Using SevenNet with SevenNet-0, the bulk modulus, mean nearest-neighbour distance, Young's modulus and formation energy were computed for 17 crystals that contain niobium. The table below summarises the results.

\begin{tabular}{lrrrrr}
\hline
crystal & structure & bulk modulus (GPa) & mean nearest-neighbour distance (Å) & Young's modulus (GPa) & formation energy (eV/atom) \\
\hline
CsNbSe3 & cubic perovskite & 57 & 2.8224 & 59 & -0.756 \\
NbMoN2 & P-6m2 & 306 & 2.2278 & 196 & -0.585 \\
Nb8Ni2SiSn & P422 & 195 & 2.5920 & 101 & -0.186 \\
Hf4Ta3NbRe4 & P2/m & 195 & 2.8165 & 69 & -0.209 \\
TaNbCN & P3m1 & 273 & 2.1815 & 225 & -0.756 \\
Nb2CN & Imm2 & 278 & 2.2390 & 347 & -0.553 \\
NbAlO4 & P2\_1/c & 253 & 1.9037 & 262 & -2.600 \\
ZrTi2NbN4 & P4/mmm & 288 & 2.1684 & 304 & -1.530 \\
TaNb3Se8 & P2/m & 46 & 2.5791 & 85 & -0.628 \\
Ti2NbCN2 & Immm & 296 & 2.1394 & 357 & -1.330 \\
Nb3Pt2Mo3 & R32 & 231 & 2.6243 & 118 & -0.384 \\
TaNb3N4 & C2 & 318 & 2.2319 & 379 & -0.974 \\
Ta5NbC6 & P-6 & 306 & 2.1351 & 226 & -0.202 \\
TiTaNb2O8 & Pm & 184 & 1.9931 & 178 & -2.666 \\
TaNbW2 & P2/m & 251 & 2.8045 & 122 & -0.146 \\
NbSb3O10 & Cm & 98 & 1.9771 & 72 & -1.559 \\
Nb2VCN2 & P-3m1 & 301 & 2.1418 & 211 & -0.797 \\
\hline
\end{tabular}

The bulk modulus ranged from 46 GPa for TaNb3Se8 to 318 GPa for TaNb3N4. A higher bulk modulus was usually found in the crystals whose Young's modulus was higher. This tendency did not hold for Nb2CN and NbMoN2. Although Nb2CN had the higher Young's modulus (347 GPa against 196 GPa), its bulk modulus of 278 GPa was lower than the 306 GPa of NbMoN2. Splitting the table gave a mean bulk modulus of 294 GPa for the 7 crystals that contain nitrogen and of 182 GPa for the others.